This table covers density of states near the Fermi level, maximum shift of a host atom and defect formation energy for 9 point defects in crystals that contain hafnium. The numbers come from calculations. They were run in VASP with r2SCAN+D3(BJ).

| crystal | crystal structure | defect | DOS within 0.4 eV of the Fermi level (states/eV per atom) | max. shift of a host atom (Å) | defect formation energy (eV) |
|---|---|---|---|---|---|
| HfTaTe4 | P-3m1 | Hf vacancy, cell of 23 atoms | 0.585 | 0.05 | 4.6 |
| ZrHfTe2Se2 | P-3m1 | Se vacancy, cell of 23 atoms | 0.453 | 0.10 | 4.2 |
| HfTeSe | P3m1 | Se vacancy, cell of 26 atoms | 0.385 | 0.36 | 4.3 |
| HfTaTe2S2 | P3m1 | Ta-on-Te antisite (next to 3 Ta), cell of 24 atoms | 0.375 | 0.29 | 3.2 |
| HfTe2 | CdI2 type | Hf vacancy, cell of 26 atoms | 0.363 | 0.05 | 4.9 |
| HfTiSe4 | P-3m1 | O interstitial, cell of 25 atoms | 0.244 | 1.06 | -1.7 |
| HfTiTe2Se2 | P3m1 | Hf-on-Ti antisite, cell of 24 atoms | 0.220 | 0.08 | -0.6 |
| HfSiTe | P4/nmm | Te-on-Si antisite, cell of 24 atoms | 0.212 | 0.14 | 0.9 |
| Hf2TiSe6 | C2/m | Ti-on-Hf antisite, cell of 27 atoms | 0.155 | 0.07 | 0.8 |

A higher defect formation energy mostly goes with a higher density of states near the Fermi level. The link is not strict. The Hf vacancy in HfTe2 and the Se vacancy in ZrHfTe2Se2 break this trend. The Hf vacancy in HfTe2 has the higher defect formation energy of the two, 4.9 eV against 4.2 eV. Yet its density of states near the Fermi level is lower: 0.363 states/eV per atom against 0.453 states/eV per atom. Two conventions apply. The defects are neutral. Atoms are exchanged with the pure elements.